Calculated with r2SCAN+D3(BJ)-ATM in the unnamed plane-wave code, the density and band gap of 8 crystals that contain cadmium are listed here.

| crystal | structure | density (g/cm³) | band gap (eV) |
|---|---|---|---|
| InCd3 | Cu3Au type | 8.412 | 0.000 |
| ZnCdO2 | R3m | 6.319 | 0.371 |
| Zn3CdO4 | P3m1 | 6.079 | 0.587 |
| CdH2 | fluorite | 5.954 | 0.000 |
| Sc2CdSnO6 | P-6m2 | 5.292 | 0.000 |
| CaCdBr4 | P2/m | 4.241 | 3.671 |
| Y2CdS4 | spinel | 3.949 | 1.567 |
| MgCdCl4 | C2/m | 3.252 | 4.653 |

Crystals with a larger band gap mostly have a lower density. The tendency fails for ZnCdO2 and CdH2: band gap 0.371 eV against 0.000 eV, density 6.319 g/cm³ against 5.954 g/cm³. The crystal with the larger band gap, ZnCdO2, has the higher density. The tendency likewise fails for Zn3CdO4 against Sc2CdSnO6: a larger band gap (0.587 eV against 0.000 eV) goes with a higher density (6.079 g/cm³ against 5.292 g/cm³). The band gap averages 0.319 eV among the 3 crystals that contain oxygen and 1.978 eV among the rest.